## Table of point defects in crystals that contain platinum with substitution energy and change in volume per atom

Each row of the table is one of 13 point defects in crystals that contain platinum. The columns give the substitution energy and change in volume per atom. These are results of PBE calculations in VASP 6.6.1.

```
crystal	crystal structure	defect	substitution energy (eV)	change in volume (%)
PdPt3Si4	Pm	Co-doped, cell of 32 atoms	-0.08	-1.48
Mg2Pt	antifluorite	Zn-doped, cell of 24 atoms	0.35	-1.01
CaPt2	cubic Laves	Cu-doped, cell of 24 atoms	0.87	-0.61
Al3CuPt	P-3m1	Pb-doped, cell of 30 atoms	2.63	2.82
InPt5P	P4/mmm	Ga-doped, cell of 28 atoms	0.21	0.92
Zr4Pt3RuSi4	Pm	Bi-doped, cell of 24 atoms	2.69	3.74
Pt3Bi2S2	I2_13	Br-doped, cell of 28 atoms	0.93	1.60
Al3Cu2PtIr2	Cmm2	Zn-doped, cell of 32 atoms	0.22	-0.05
MgHgPtSi	P6_3mc	Zn-doped, cell of 32 atoms	-0.72	-1.15
Al4CuPt	I422	Ga-doped, cell of 24 atoms	0.26	0.24
Pt2Rh	CdI2 type	Au-doped, +1.5% biaxial strain in the (0001) plane, cell of 27 atoms	0.45	0.65
Li2PtSb	F-43m	Bi-doped, cell of 32 atoms	0.64	1.26
Y2Pt2BiSb	R3m	Si-doped, cell of 24 atoms	0.92	-1.08
```

Bi-doped Zr4Pt3RuSi4 has the highest substitution energy, with 2.69 eV. Zn-doped MgHgPtSi has the lowest, with −0.72 eV. The change in volume per atom and the substitution energy tend to rise together. There may be exceptions. Compare Ga-doped InPt5P with Si-doped Y2Pt2BiSb. Ga-doped InPt5P has a change in volume per atom of 0.92 %, Si-doped Y2Pt2BiSb one of −1.08 %. Still, Ga-doped InPt5P has a lower substitution energy, with 0.21 eV against 0.92 eV. The defect energies assume neutral defects. They also assume that atoms go to or come from the pure elements.